The table below collects the calculated defect formation energy and density of states near the Fermi level of 7 point defects in crystals that contain germanium, obtained with PBEsol in Quantum ESPRESSO.

| crystal | crystal structure | defect | defect formation energy (eV) | DOS within 0.4 eV of the Fermi level (states/eV per atom) |
|---|---|---|---|---|
| WSiGe | I4mm | H interstitial, cell of 28 atoms | 1.099 | 0.19 |
| W2Mo2Si5Ge3 | Pm | H interstitial, cell of 25 atoms | 1.067 | 0.18 |
| SiGe2Pb | R3m | Pb vacancy, cell of 27 atoms | 0.312 | 0.27 |
| NaLiAu2Ge2 | Imm2 | Na vacancy, cell of 23 atoms | 1.682 | 0.32 |
| Hf2Ge | I4/mcm | Ge interstitial, cell of 25 atoms | 6.145 | 0.47 |
| Si4GeSnC4 | R3m | Si vacancy (site 3 of 4), cell of 29 atoms | -1.233 | 0.11 |
| CaBe2Ge2 | P4/nmm | Be vacancy (4-fold site), cell of 29 atoms | 0.930 | 0.22 |

The density of states near the Fermi level ranges from 0.11 states/eV per atom for the Si vacancy in Si4GeSnC4 to 0.47 states/eV per atom for the Ge interstitial in Hf2Ge. Broadly, the defect formation energy and the density of states near the Fermi level move in the same direction: the higher the one, the higher the other, with some exceptions. One exception is the H interstitial in WSiGe: its defect formation energy is higher than that of the Pb vacancy in SiGe2Pb (1.099 eV against 0.312 eV), yet its density of states near the Fermi level, 0.19 states/eV per atom, is lower than that of the Pb vacancy in SiGe2Pb, 0.27 states/eV per atom. The 4 crystals that contain silicon have a mean density of states near the Fermi level of 0.19 states/eV per atom, the others one of 0.34 states/eV per atom. The defects are neutral, and their energies are for atoms exchanged with the pure elements.